### Calculated band gap and ionisation energy for films that contain lithium

This table covers 11 films that contain lithium. It shows band gap and ionisation energy. Each value is a PBE result from Quantum ESPRESSO 7.5.

```json
[
  {"crystal": "LiTaO3(0001)", "crystal structure": "R-3", "film": "14.5 Å", "band gap (eV)": 4.542, "ionisation energy (eV)": 6.73},
  {"crystal": "CsLiTeO4(100)", "crystal structure": "I-4", "film": "12.1 Å", "band gap (eV)": 2.749, "ionisation energy (eV)": 6.64},
  {"crystal": "Li6TeO6(10-11)", "crystal structure": "R-3", "film": "10.0 Å", "band gap (eV)": 2.724, "ionisation energy (eV)": 4.99},
  {"crystal": "Li2SnN2(10-11)", "crystal structure": "P-3m1", "film": "10.1 Å", "band gap (eV)": 1.278, "ionisation energy (eV)": 3.89},
  {"crystal": "LiAgF2(110)", "crystal structure": "Pmn2_1", "film": "8.5 Å", "band gap (eV)": 1.754, "ionisation energy (eV)": 6.47},
  {"crystal": "Na3Li3Sb2(11-20)", "crystal structure": "P3m1", "film": "7.6 Å", "band gap (eV)": 0.664, "ionisation energy (eV)": 3.35},
  {"crystal": "Li2InCuP2(001)", "crystal structure": "–", "film": "7 Å, Li at the surface", "band gap (eV)": 0.649, "ionisation energy (eV)": 3.43},
  {"crystal": "LiYNCl(11-20)", "crystal structure": "R3m", "film": "7.0 Å", "band gap (eV)": 1.893, "ionisation energy (eV)": 3.65},
  {"crystal": "Li4IN(11-20)", "crystal structure": "R-3m", "film": "7.7 Å", "band gap (eV)": 1.688, "ionisation energy (eV)": 3.92},
  {"crystal": "Li2CrO3(001)", "crystal structure": "C2/c", "film": "9.3 Å", "band gap (eV)": 0.513, "ionisation energy (eV)": 3.91},
  {"crystal": "LiZnP(110)", "crystal structure": "half-Heusler", "film": "10.2 Å", "band gap (eV)": 1.190, "ionisation energy (eV)": 4.15}
]
```

As a rule, a higher ionisation energy goes with a larger band gap. Some crystals may not follow it. Take LiZnP(110) and LiYNCl(11-20). LiZnP(110) has the higher ionisation energy, 4.15 eV against 3.65 eV. But its band gap is smaller, 1.190 eV against 1.893 eV. A mean ionisation energy of 5.57 eV holds for the 4 crystals that contain oxygen. The remaining crystals average 4.12 eV.